Crystals that contain magnesium: minimum direct gap and formation energy

Here we compare 12 crystals that contain magnesium by their minimum direct gap and formation energy. All values come from calculations with PBEsol in Quantum ESPRESSO.

| crystal | structure | minimum direct gap (eV) | formation energy (eV/atom) |
|---|---|---|---|
| MgSiSb2 | Pna2_1 | 0.962 | -0.02 |
| Mg2Zn5Te6S | R3m | 0.708 | -0.52 |
| MgCd4Te3Se2 | I-4m2 | 0.685 | -0.56 |
| Mg2Pb3SeS4 | R3m | 0.675 | -0.86 |
| Mg2ZnCdS4 | P4mm | 1.342 | -1.00 |
| Mg5TeSe2S2 | R3m | 1.216 | -1.19 |
| MgCdGe2O4 | R3m | 1.244 | -1.31 |
| MgO2 | R-3m | 2.409 | -1.69 |
| CsMgCl3 | R-3m | 5.127 | -2.04 |
| MgZnO2 | Amm2 | 3.005 | -2.08 |
| Mg4ZnO5 | Immm | 3.539 | -2.50 |
| Y2MgO4 | I4/mmm | 3.104 | -3.20 |

Crystals with a higher formation energy mostly have a smaller minimum direct gap. The tendency does not hold for MgSiSb2 and Mg2Pb3SeS4. Although MgSiSb2 has a higher formation energy (-0.02 eV/atom against -0.86 eV/atom), its minimum direct gap is larger than that of Mg2Pb3SeS4 (0.962 eV against 0.675 eV). The smallest minimum direct gap belongs to Mg2Pb3SeS4 (0.675 eV), the largest minimum direct gap to CsMgCl3 (5.127 eV).